The table below lists the maximum zone-centre phonon frequency without LO shift, density and mean nearest-neighbour distance of 10 crystals of four elements. All values were calculated with SevenNet-l3i5 using SevenNet 0.13.0.

| crystal | structure | max. phonon at Γ, no LO shift (cm⁻¹) | density (g/cm³) | mean nearest-neighbour distance (Å) |
|---|---|---|---|---|
| CaCuSO | Pmmm | 369 | 3.9 | 2.26 |
| KScNb2O6 | P4/mmm | 745 | 4.6 | 2.17 |
| Y4AlGaN6 | Cm | 691 | 4.7 | 2.08 |
| Cd5Te2Se2S | R3m | 252 | 5.3 | 2.69 |
| Li3Ta2NbO9 | P-3m1 | 959 | 5.4 | 2.07 |
| ScGaInN3 | I4mm | 602 | 6.5 | 2.14 |
| CsYSn2O6 | I-42m | 626 | 6.6 | 2.22 |
| LuYAl2O6 | I-42m | 757 | 6.8 | 1.97 |
| Al8Co6CuPt | Pmmm | 394 | 7.0 | 2.48 |
| TiMoPb2O6 | Fm-3m | 717 | 8.3 | 2.16 |

The maximum zone-centre phonon frequency without LO shift ranges from 252 cm⁻¹ for Cd5Te2Se2S to 959 cm⁻¹ for Li3Ta2NbO9. Crystals with a higher maximum zone-centre phonon frequency without LO shift tend to have a smaller mean nearest-neighbour distance. The tendency does not hold for KScNb2O6 and Y4AlGaN6. Here KScNb2O6 has the higher maximum zone-centre phonon frequency without LO shift (745 cm⁻¹, against 691 cm⁻¹ for Y4AlGaN6), but its mean nearest-neighbour distance, 2.17 Å, is larger than the 2.08 Å found for Y4AlGaN6. The 6 crystals that contain oxygen have a mean maximum zone-centre phonon frequency without LO shift of 696 cm⁻¹, while the mean for the remaining crystals is 485 cm⁻¹.